# Calculated maximum zone-centre phonon frequency without LO shift and volume per atom of crystals that contain lead

We ran LDA calculations in the unnamed plane-wave code on 9 crystals that contain lead and collected their maximum zone-centre phonon frequency without LO shift and volume per atom in the table below. Keep in mind that these calculations say nothing about whether every one of these crystals can actually be made. Some exist only on paper.

| crystal | structure | max. phonon at Γ, no LO shift (cm⁻¹) | volume per atom (Å³) |
|---|---|---|---|
| PbSe | rock salt | 55.94 | 27.55 |
| GePb3 | P2/m | 162.17 | 26.94 |
| SiGe2SnPb8 | I4/mmm | 174.80 | 29.40 |
| HgPbS2 | R-3m | 242.39 | 22.13 |
| PbSbS2 | P6_3/mmc | 315.94 | 25.56 |
| TiRuPb2O6 | P4/mmm | 750.27 | 11.69 |
| HfSnPb2O6 | C2/m | 779.88 | 13.23 |
| HfTi2Pb3O9 | Cm | 829.60 | 12.57 |
| SrCaTi4Pb2O12 | I4/mmm | 854.04 | 11.47 |

If you sort by volume per atom, you will see the maximum zone-centre phonon frequency without LO shift fall as the volume per atom rises for most of the crystals, though not for every one. For SiGe2SnPb8 and PbSe the rule breaks down. The volume per atom is 29.40 Å³ for SiGe2SnPb8 and 27.55 Å³ for PbSe, while the maximum zone-centre phonon frequency without LO shift is 174.80 cm⁻¹ for SiGe2SnPb8 and 55.94 cm⁻¹ for PbSe, so the maximum zone-centre phonon frequency without LO shift of SiGe2SnPb8 is higher. Of all the entries, SiGe2SnPb8 has the largest volume per atom, at 29.40 Å³, and SrCaTi4Pb2O12 has the smallest, at 11.47 Å³.